Calculated with rSCAN in VASP, the ionisation energy, band gap and electron affinity of 9 sheets that contain sulfur are listed here. The structures used here had been relaxed with PBE+D3(BJ).

```
crystal                      form  ionisation energy (eV)  band gap (eV)  electron affinity (eV)
SnS2                     2 layers                   7.095          1.744                     5.4
ZrSnS4               single layer                   6.917          0.583                     6.3
GaS         turned 180°, S over S                   6.397          2.550                     3.8
WSeS                     2 layers                   4.715          1.179                     3.5
ZrS2       turned 180°, S over Zr                   6.763          1.331                     5.4
Zr2Hf3S10                2 layers                   6.718          1.353                     5.4
MoS2                     5 layers                   5.463          0.971                     4.5
PtSnS4                   3 layers                   6.343          1.093                     5.2
WS2                  single layer                   5.943          2.032                     3.9
```

A larger electron affinity tends to go with a higher ionisation energy, though not without exceptions. MoS2 and GaS go against this tendency. The electron affinity of MoS2 is 4.5 eV and that of GaS is 3.8 eV, but the ionisation energy of MoS2, 5.463 eV, is lower than that of GaS, 6.397 eV.